The table below lists the density and mean nearest-neighbour distance of 14 crystals of space group P-3m1, calculated with PET-OMat-S in UPET 0.3.1. The mean atomic mass listed in the table is not a result of the calculations but follows directly from the chemical formula.

\begin{tabular}{lrrr}
\hline
crystal & density (g/cm³) & mean atomic mass (u) & mean nearest-neighbour distance (Å) \\
\hline
BaSn2 & 5.7 & 125 & 3.180 \\
Sn2PbS3 & 5.8 & 90 & 2.937 \\
Mg3Sb2 & 4.0 & 63 & 2.905 \\
LaAl2Sb2 & 5.3 & 87 & 2.884 \\
W2Te & 14.7 & 165 & 2.720 \\
GeSn2 & 5.3 & 103 & 2.702 \\
In4CoCu7 & 8.9 & 80 & 2.649 \\
TiAl3Ni2 & 4.9 & 41 & 2.553 \\
Cu5Pt & 11.2 & 85 & 2.553 \\
TiMnP2 & 4.7 & 41 & 2.406 \\
ZrHfNbN3 & 9.7 & 67 & 2.245 \\
Ti3Al2W3C4 & 8.8 & 66 & 2.232 \\
Zr2NbO6 & 6.2 & 41 & 2.191 \\
GaAlN2 & 4.8 & 31 & 1.917 \\
\hline
\end{tabular}

The largest mean nearest-neighbour distance in the table belongs to BaSn2, at 3.180 Å, while the smallest is that of GaAlN2, at 1.917 Å. As a general tendency, rather than a rule, the crystals with a higher mean atomic mass are also those with a larger mean nearest-neighbour distance. Compared with Mg3Sb2, Cu5Pt has the higher mean atomic mass (85 u against 63 u) and nevertheless the smaller mean nearest-neighbour distance (2.553 Å against 2.905 Å), contrary to the tendency.